# Maximum atomic spin moment, surface energy and density of states near the Fermi level in films with (111) faces

Listed below are 6 films with (111) faces with their maximum atomic spin moment, surface energy and density of states near the Fermi level, as computed with PBEsol in GPAW.

```
crystal     crystal structure    film  max. spin moment of an atom (μB)  surface energy (J/m²)  DOS within 0.2 eV of the Fermi level (states/eV per atom)
Fe(111)                   bcc   7.2 Å                              2.72                  3.223                                                       1.28
Co(111)                   fcc  22.0 Å                              1.75                  2.530                                                       1.06
FeNi3(111)         Cu3Au type   6.0 Å                              2.88                  2.393                                                       0.98
GaFe3(111)         Cu3Au type   6.2 Å                              2.39                  2.198                                                       1.17
Ni3Pt(111)         Cu3Au type   8.3 Å                              0.79                  2.093                                                       1.63
TiAg3(111)         Cu3Au type   7.1 Å                              1.13                  1.115                                                       1.30
```

The highest and lowest values of the density of states near the Fermi level are those of Ni3Pt(111) (1.63 states/eV per atom) and FeNi3(111) (0.98 states/eV per atom). The table shows a tendency for the maximum atomic spin moment and the density of states near the Fermi level to vary in opposite directions. Fe(111) departs from this tendency: its maximum atomic spin moment is larger than that of Co(111) (2.72 μB against 1.75 μB), yet its density of states near the Fermi level is higher (1.28 states/eV per atom against 1.06 states/eV per atom).